# Distance to the site's neighbours and change in volume per atom computed for nitrogen-doped crystals

For 15 nitrogen-doped crystals, distance to the site's neighbours and change in volume per atom were calculated with PBEsol using the unnamed plane-wave code. The results are given below.

```
crystal	crystal structure	defect	mean distance to neighbours (Å)	change in volume (%)
ZrO2	rutile	N-doped, cell of 24 atoms	2.1500	0.859
TaC	rock salt	N-doped, cell of 32 atoms	2.2769	-0.185
YB6	Pm-3m	N-doped, cell of 56 atoms	1.6451	0.360
HfWO5	Pm	N-doped, cell of 28 atoms	1.7774	0.815
Zn4SiSnO8	F-43m	N-doped, cell of 56 atoms	1.7809	0.009
Y2CO	R-3m	N-doped, cell of 28 atoms	2.4483	0.160
SiGe	P-6m2	N-doped, +0.8% biaxial strain in the (0001) plane, cell of 36 atoms	2.1368	-0.539
SrRuTeO6	P312	N-doped, cell of 27 atoms	1.9531	0.727
Y2BiO2	I4/mmm	N-doped, −0.75% biaxial strain in the (001) plane, cell of 25 atoms	2.1572	2.200
TaNbO5	P2/m	N-doped, cell of 28 atoms	1.9838	0.651
HfSiC2	Cm	N-doped, cell of 32 atoms	2.0217	-2.029
InGaZnO4	R3m	N-doped, cell of 28 atoms	2.1296	0.475
Ge	P6_3/mmc	N-doped, cell of 48 atoms	2.1050	-2.627
Cu3AsS4	I-42m	N-doped, cell of 32 atoms	1.9196	-3.138
InP	rock salt	N-doped, cell of 32 atoms	2.5822	-1.143
```

Of all entries, N-doped InP has the largest distance to the site's neighbours, 2.5822 Å, and N-doped YB6 the smallest, 1.6451 Å. The values of change in volume per atom and distance to the site's neighbours in the table are not related in a clear way.